## A table of volume per atom, effective electron mass and minimum direct gap for crystals that contain oxygen

We calculated the volume per atom, effective electron mass and minimum direct gap of 15 crystals that contain oxygen using optB86b-vdW as implemented in VASP 6.6.1. The table below collects the values.

| crystal | volume per atom (Å³) | electron mass (mₑ) | minimum direct gap (eV) |
|---|---|---|---|
| SnO2 (rutile) | 12.4 | 0.2 | 0.8 |
| HfPbSO2 (P4/mmm) | 17.3 | 0.2 | 1.5 |
| ZrGeO4 (P-4m2) | 10.7 | 0.3 | 1.0 |
| SnPbO3 (P4mm) | 13.9 | 0.3 | 2.0 |
| Ga3In3WO12 (R3) | 11.5 | 0.3 | 2.3 |
| HfPbO3 (P4mm) | 14.2 | 0.3 | 2.6 |
| PbZrO3 (P4mm) | 14.6 | 0.3 | 2.6 |
| Ca2ZnO3 (P-6m2) | 14.9 | 0.3 | 1.7 |
| Ba2TiSnO6 (Pmm2) | 13.6 | 0.4 | 2.4 |
| MgScGaO4 (R3m) | 11.4 | 0.4 | 3.3 |
| SiO2 (rutile) | 7.9 | 0.4 | 5.3 |
| YAlO3 (cubic perovskite) | 10.1 | 0.5 | 3.5 |
| TiO2 (I4_1/amd) | 11.5 | 0.6 | 2.4 |
| CO2 (Cmce) | 14.1 | 0.7 | 7.0 |
| Ba3MgNb2O9 (P-3m1) | 13.7 | 0.8 | 3.0 |

Where the minimum direct gap was larger, the effective electron mass was usually larger too. The tendency did not hold for MgScGaO4 and TiO2. Although MgScGaO4 had the larger minimum direct gap, 3.3 eV against 2.4 eV, its effective electron mass was smaller (0.4 mₑ against 0.6 mₑ).

Whether every one of these crystals could be made was not something the calculations could answer. Some were known only on paper.